## Crystals with the fluorite structure: shear modulus and elastic constant C12

Calculated data: shear modulus and elastic constant C12 of 11 crystals with the fluorite structure. Method: PBE. Program: SIESTA 5.4.2.

| crystal | shear modulus (GPa) | C12 (GPa) |
|---|---|---|
| BaI2 | 7.16 | 11.47 |
| BaBr2 | 8.75 | 15.49 |
| BaCl2 | 12.33 | 21.02 |
| CuSn2 | 14.91 | 45.27 |
| SnF2 | 15.68 | 57.07 |
| BaF2 | 26.90 | 45.63 |
| NiSi2 | 47.71 | 121.87 |
| SnO2 | 58.62 | 48.67 |
| CoSi2 | 65.79 | 144.54 |
| TiO2 | 72.72 | 68.72 |
| ZrO2 | 109.87 | 99.91 |

A higher elastic constant C12 mostly goes with a higher shear modulus in this table. An example that breaks the trend is NiSi2, whose elastic constant C12 of 121.87 GPa is higher than the 68.72 GPa of TiO2, but whose shear modulus of 47.71 GPa is lower than the 72.72 GPa of TiO2.